The table below lists the maximum gap near the Fermi level and maximum atomic spin moment I have calculated so far for 11 point defects in crystals that contain aluminium, using HSEsol in VASP 6.6.1. The starting point was a set of structures relaxed earlier with PBE.

\begin{tabular}{lrrrr}
\hline
crystal & crystal structure & defect & max. gap near the Fermi level (eV) & max. spin moment of an atom (μB) \\
\hline
BaSrAl8 & C2/m & Al vacancy (site 1 of 3), cell of 29 atoms & 0.23 & 0.06 \\
AlSb & wurtzite & 5.56\% Ge & 0.27 & 0.12 \\
Al2TeSe & – & Pb-doped, sheet, cell of 36 atoms & 1.21 & 0.12 \\
AlAs & zinc blende & Al-on-As antisite, cell of 32 atoms & 0.71 & 0.17 \\
YAl2GaN4 & P3m1 & N vacancy (next to 1 Al), cell of 31 atoms & 0.97 & 0.18 \\
AlP & zinc blende & Al-on-P antisite, cell of 32 atoms & 0.42 & 0.18 \\
AlN & wurtzite & Sn-doped, cell of 36 atoms & 3.35 & 0.19 \\
AlGaO3 & C2/m & 25\% Zn & 3.80 & 0.28 \\
AlGa2As3 & I-4m2 & Ga vacancy, cell of 53 atoms & 0.68 & 0.28 \\
AlCo2O4 & Imma & Zn-doped, cell of 28 atoms & 2.97 & 2.67 \\
GaAlN2 & P3m1 & Mn-doped, cell of 32 atoms & 1.62 & 3.72 \\
\hline
\end{tabular}

I see a general tendency for a larger maximum gap near the Fermi level to go with a larger maximum atomic spin moment. The trend does not hold for Pb-doped Al2TeSe and the Al-on-P antisite in AlP. Although the maximum gap near the Fermi level of Pb-doped Al2TeSe is larger (1.21 eV compared with 0.42 eV), its maximum atomic spin moment of 0.12 μB is smaller than the 0.18 μB of the Al-on-P antisite in AlP. Another exception comes from AlGaO3 with 25% Zn and Mn-doped GaAlN2. Although AlGaO3 with 25% Zn has the larger maximum gap near the Fermi level of the two (3.80 eV versus 1.62 eV), its maximum atomic spin moment (0.28 μB) is smaller than that of Mn-doped GaAlN2 (3.72 μB).